### Crystals that contain oxygen, net spin moments per atom

Calculated values of the net spin moments per atom follow for 14 crystals that contain oxygen. The method is RPBE, and the program is GPAW 26.7.0. The structures used here are those relaxed with PBE. Mean atomic masses are obtained from the formulas, independently of any calculation.

| crystal | structure | net moment per atom (μB) | mean atomic mass (u) |
|---|---|---|---|
| Ba2TaRuO6 | P4/mmm | 0.104 | 65.27 |
| TaFePb2O6 | Fm-3m | 0.500 | 74.72 |
| LiTi4TlO8 | F-43m | 0.073 | 37.91 |
| SrRuO3 | I4/mcm | 0.373 | 47.34 |
| MnCdO2 | P4/mmm | 1.242 | 49.84 |
| MnH4BrClO2 | Cm | 0.556 | 22.92 |
| Sr2RuSnO6 | C2/m | 0.200 | 49.10 |
| Ba2NbFeO6 | P4/mmm | 0.416 | 51.94 |
| V3MnAg2O8 | R3m | 0.571 | 39.39 |
| TaOsSb2O8 | I-4 | 0.062 | 61.89 |
| TaMoSb2O8 | I-4 | 0.083 | 54.03 |
| TaReSb2O8 | I-4 | 0.085 | 61.56 |
| BiFeO3 | R3c | 0.791 | 62.56 |
| TaFeGePbO6 | F-43m | 0.490 | 61.26 |

For these crystals, the mean atomic mass gives no clear indication of the net spin moment per atom. The largest net spin moment per atom belongs to MnCdO2 (1.242 μB), the smallest net spin moment per atom to TaOsSb2O8 (0.062 μB).